**Calculated volume per atom, elastic constant C33 and elastic constant C44 of crystals of space group P3m1**

We calculate the volume per atom, elastic constant C33 and elastic constant C44 of 11 crystals of space group P3m1 with r2SCAN, using the unnamed code, and collect the values in the table below.

```
crystal    volume per atom (Å³)  C33 (GPa)  C44 (GPa)
InAlSb2                  32.245      105.1      21.42
AlIn3Sb3N                28.478      109.0      19.55
GaIn5SbP5                26.280      132.4      25.66
Ge11Pb                   24.209      151.1      35.34
Zn4TeSe3                 24.180      119.3      23.20
Al4SbAs2P                23.795      155.3      33.28
TiCu                     14.662      214.2      40.94
Nb3Al2WC2                14.194      318.1     153.73
Ta2VWC2                  12.727      501.1     115.15
AlNiCu                   12.021      308.8      57.83
GeC                      11.905      471.8     140.81
```

The volume per atom ranges from 11.905 Å³ for GeC to 32.245 Å³ for InAlSb2. The elastic constant C33 and the volume per atom largely run against each other: a higher elastic constant C33 usually comes with a smaller volume per atom. An exception is GaIn5SbP5: its elastic constant C33 of 132.4 GPa is higher than that of Zn4TeSe3 (119.3 GPa), while its volume per atom of 26.280 Å³ is larger than that of Zn4TeSe3 (24.180 Å³). Averaged over the 3 crystals that contain indium, the volume per atom is 29.001 Å³, compared with 17.212 Å³ for the rest.